### Computed product of resistivity and mean free path, minimum optical phonon frequency and basal-plane Drude plasma energy for crystals of space group P4/mmm that contain gold

This table holds calculated product of resistivity and mean free path, minimum optical phonon frequency and basal-plane Drude plasma energy for 6 crystals of space group P4/mmm that contain gold, obtained with r2SCAN in the unnamed code. The mean atomic mass was derived from the formula rather than computed.

| crystal | resistivity × mean free path (×10⁻¹⁶ Ω m²) | mean atomic mass (u) | min. optical phonon at Γ (cm⁻¹) | basal-plane Drude plasma energy (eV) |
|---|---|---|---|---|
| InNi2Au | 22.510 | 107.29 | 98.66 | 3.17 |
| InCu2Au | 8.431 | 109.72 | 56.81 | 8.73 |
| InAuPd2 | 24.398 | 131.16 | 94.93 | 3.64 |
| La2CuAu | 11.864 | 134.58 | 60.04 | 5.26 |
| AuPd | 9.698 | 151.69 | 121.29 | 6.74 |
| AgAu | 9.149 | 152.42 | 92.32 | 8.85 |

Where the basal-plane Drude plasma energy was higher, the product of resistivity and mean free path was usually smaller. This did not hold for InAuPd2 and InNi2Au. InAuPd2 had a higher basal-plane Drude plasma energy (3.64 eV, against 3.17 eV for InNi2Au), and yet its product of resistivity and mean free path was larger: 24.398 ×10⁻¹⁶ Ω m² against 22.510 ×10⁻¹⁶ Ω m². The lowest basal-plane Drude plasma energy in the table belonged to InNi2Au (3.17 eV), the highest to AgAu (8.85 eV).